Table of density of states near the Fermi level and density for crystals that contain indium

Using Quantum ESPRESSO 7.5 at the PW91 level, we calculated the density of states near the Fermi level and density of 13 crystals that contain indium. The results are tabulated below.

\begin{tabular}{lrr}
\hline
crystal & DOS within 0.2 eV of the Fermi level (states/eV per atom) & density (g/cm³) \\
\hline
InRu (CsCl type) & 1.14 & 10.643 \\
TiIn (P4/mmm) & 0.84 & 7.037 \\
InIr (CsCl type) & 0.62 & 14.843 \\
InRh (CsCl type) & 0.59 & 10.693 \\
LaIn3 (Cu3Au type) & 0.53 & 7.277 \\
InTe (rock salt) & 0.50 & 6.515 \\
YIn3 (Cu3Au type) & 0.46 & 7.141 \\
InCu (CsCl type) & 0.41 & 8.320 \\
InPt (CsCl type) & 0.39 & 14.127 \\
TaInS2 (P-6m2) & 0.38 & 6.937 \\
Li2InRh (F-43m) & 0.37 & 6.094 \\
Ti2InC (P6\_3/mmc) & 0.32 & 6.087 \\
Li3In2 (R-3m) & 0.22 & 4.305 \\
\hline
\end{tabular}

As a rule, though not in every case, the density is higher where the density of states near the Fermi level is higher. Compare TiIn with InPt: the former has the higher density of states near the Fermi level, at 0.84 states/eV per atom against 0.39 states/eV per atom, but its density of 7.037 g/cm³ is lower than the 14.127 g/cm³ of InPt. At 14.843 g/cm³, the density of InIr is the highest in the set. At the other end, Li3In2 has a density of 4.305 g/cm³.